Below are the longitudinal speed of sound, elastic constant C11 and shear modulus of 19 crystals of three elements. All values were calculated with PET-OMat-S, using UPET.

```
crystal,longitudinal speed of sound (km/s),C11 (GPa),shear modulus (GPa)
VWN2 (P6_3/mmc),7.768,650.93,252
Ti2TaN3 (R32),7.857,524.57,192
Co2NiIr (P-6m2),5.198,372.59,104
FeRu6Sb (P4/mmm),5.456,316.08,99
VMoAs2 (P3m1),6.013,221.14,96
BaTaO3 (cubic perovskite),5.736,329.86,83
MnFeNi2 (P4mm),5.244,268.06,77
VRuN2 (P4/mmm),7.004,362.83,70
TaVCo2 (P4/mmm),5.015,264.68,67
MnGa2Ir (P4/mmm),4.163,248.40,51
TiCrSb (P-62m),4.462,162.65,30
WSBr (F-43m),3.353,75.07,28
LiGaS2 (I-42d),5.152,65.18,24
Al2CuAg (P4/mmm),4.394,154.42,20
LiYTe2 (R-3m),3.371,67.32,19
TaCu3Se4 (I-42m),3.693,80.40,17
Mg5TeSe4 (I-4m2),4.301,65.68,14
Li2VTe2 (P-4m2),3.016,40.43,9
CuAgBr2 (R3m),2.892,41.70,7
```

Crystals with a higher shear modulus mostly have a higher longitudinal speed of sound as well. Compare Co2NiIr with VRuN2: the shear modulus is 104 GPa and 70 GPa, so Co2NiIr has the higher shear modulus. The longitudinal speed of sound of Co2NiIr (5.198 km/s) is nevertheless lower than that of VRuN2 (7.004 km/s). Another counterexample: the shear modulus is higher for WSBr (28 GPa) than for Mg5TeSe4 (14 GPa), whereas the longitudinal speed of sound is lower for WSBr (3.353 km/s) than for Mg5TeSe4 (4.301 km/s).